Listed here are 13 crystals that contain antimony with their volumes per atom. The values were calculated with PBEsol, using the unnamed code. The mean atomic mass is listed for reference. It was not computed. It is fixed by the formula.

```
crystal,volume per atom (Å³),mean atomic mass (u)
Ag3Ir3Sb2 (P4mm),16.95,142.97
CdSnSb2 (R3m),34.33,118.66
In4GeSb2S (I-42m),31.02,100.94
Al5Sb2P3 (R3m),23.68,47.14
AlGa4Sb4N (R3m),24.76,80.69
In4SbAs2P (Cm),28.98,95.23
GeBiSbSe4 (I-4m2),26.28,102.75
InAu6Sb (Pmm2),18.39,177.30
In4SbAs3 (P-43m),29.76,100.73
NiSb2 (Pnnm),20.64,100.74
Ni4CuAgSb2 (Pm),13.80,81.21
Tl3SbS3 (R3m),26.73,118.73
InSb (P4/nmm),27.53,118.29
```

Now compare mean atomic mass and volume per atom. In this table there is no clear relation between them. Compare AlGa4Sb4N and Ni4CuAgSb2. Their mean atomic mass is nearly the same: 80.69 u and 81.21 u. Their volume per atom is clearly not: 24.76 Å³ and 13.80 Å³. For CdSnSb2 the volume per atom is 34.33 Å³. No crystal in the table goes above that. For Ni4CuAgSb2 it is 13.80 Å³, and none goes below.

Keep in mind that not every crystal here has been made. Some exist only on paper, and the calculations cannot tell which.